# Electron affinity, ionisation energy and minimum direct gap for a set of films that contain magnesium

We calculated electron affinity, ionisation energy and minimum direct gap for 7 films that contain magnesium. The method was HSE06@PBE, and the program was GPAW 26.7.0. Before these calculations, the structures had been relaxed with PBEsol.

```
crystal            crystal structure                   film  electron affinity (eV)  ionisation energy (eV)  minimum direct gap (eV)
MgWO4(001)                      P2/c                  4.9 Å                     2.6                    8.95                    6.318
Mg2Zn2Se3O(11-20)                  –  8 Å, O at the surface                     3.1                    6.37                    3.231
MgCdTe2(11-20)                  P3m1                  9.1 Å                     3.3                    6.09                    2.817
MgZn2Te3(11-20)                 P3m1                  6.5 Å                     3.4                    5.84                    2.788
Mg3HgTe3S(11-20)                P3m1                  8.9 Å                     3.4                    5.88                    2.435
Mg2SeS(11-20)                   R-3m                  5.6 Å                     3.9                    5.21                    1.351
MgSiAs2(110)                   I-42d                  6.3 Å                     4.5                    5.47                    0.941
```

Sorting by the electron affinity roughly sorts the crystals by the minimum direct gap in reverse. The electron affinity ranges from 2.6 eV for MgWO4(001) to 4.5 eV for MgSiAs2(110).